# Calculated formation energy and volume per atom for crystals that contain antimony

This table lists the formation energy and volume per atom of 19 crystals that contain antimony. The values were calculated with PBEsol in SIESTA 5.4.2. The mean atomic mass depends only on the chemical formula. It is therefore not a calculated property.

```
crystal             formation energy (eV/atom)  mean atomic mass (u)  volume per atom (Å³)
MnCuSb (I-4m2)                           0.225                  80.1                18.109
TaSbSe5 (Cmcm)                           0.073                  99.7                45.586
InNiCuSb (Pm)                            0.007                  89.7                16.984
AuSn8Sb (C222)                          -0.009                 126.8                27.300
SnSb3 (R-3m)                            -0.023                 121.0                29.252
AlIn3Sb2P2 (Amm2)                       -0.131                  84.6                28.798
BiSbSe3 (Immm)                          -0.133                 113.5                26.359
In6SbAsP4 (Pm)                          -0.161                  84.1                27.770
Ga4InSb3As2 (R3m)                       -0.167                  90.9                27.746
Mg2Ge2SbAs2P (C2)                       -0.177                  62.1                25.940
Ga2SbAs (P3m1)                          -0.183                  84.0                26.020
Ga2In2SbAs3 (Pm)                        -0.192                  89.5                27.272
AlGa3Sb2P2 (Amm2)                       -0.211                  67.7                24.619
NaZnSb (P4/nmm)                         -0.269                  70.0                23.402
Li2CdSb (Heusler)                       -0.429                  62.0                18.787
Na3SbAs2I2 (Fmm2)                       -0.522                  74.3                29.956
K3Bi2SbO9 (P4/mmm)                      -1.187                  53.4                14.968
Ba4NaSb3O (I4/mcm)                      -1.449                 106.0                34.032
Ba2InSbO6 (P4/mmm)                      -2.187                  60.7                14.674
```

The mean atomic mass and the volume per atom seem to rise together. There may be exceptions to this. Comparing BiSbSe3 and Na3SbAs2I2 shows an exception. The mean atomic mass is higher for BiSbSe3 (113.5 u) than for Na3SbAs2I2 (74.3 u). The volume per atom, however, is smaller for BiSbSe3 (26.359 Å³) than for Na3SbAs2I2 (29.956 Å³). The volume per atom ranges from 14.674 Å³ for Ba2InSbO6 to 45.586 Å³ for TaSbSe5. We should keep one limit in mind. These calculations cannot tell whether each crystal can actually be made. Some are only known on paper.